Crystals that contain oxygen: calculated minimum direct gap and effective electron mass

We calculated the minimum direct gap and effective electron mass of 9 crystals that contain oxygen with SCAN, using VASP 6.6.1, and the results are collected in the following table. The structures entering these calculations had been optimized with r2SCAN. Only the mean atomic mass is taken directly from the formula rather than from the calculations.

```
crystal     structure  minimum direct gap (eV)  electron mass (mₑ)  mean atomic mass (u)
MgZnCd2O4          Pm                    0.877                 0.2                    47
La3YO6             Pm                    4.395                 1.3                    60
ZrHfGe2O8        Amm2                    1.568                 0.3                    45
Ca4Nb2O9        P-3m1                    3.536                 0.9                    33
Ba2TiPbO6      P4/mmm                    1.529                 0.3                    63
Hf3GeO8          P312                    5.064                 0.7                    61
LaLuMgO4         Aem2                    4.478                 1.2                    57
LaTiNO2    I2_12_12_1                    1.675                 1.1                    47
HfCd4SnO8        P2/m                    1.425                 0.2                    62
```

The minimum direct gap is largest for Hf3GeO8 (5.064 eV) and smallest for MgZnCd2O4 (0.877 eV). For most of the crystals, a larger minimum direct gap goes together with a larger effective electron mass. One departure from the trend involves Hf3GeO8 and La3YO6: Hf3GeO8 has the larger minimum direct gap of the two (5.064 eV versus 4.395 eV) but the smaller effective electron mass (0.7 mₑ versus 1.3 mₑ).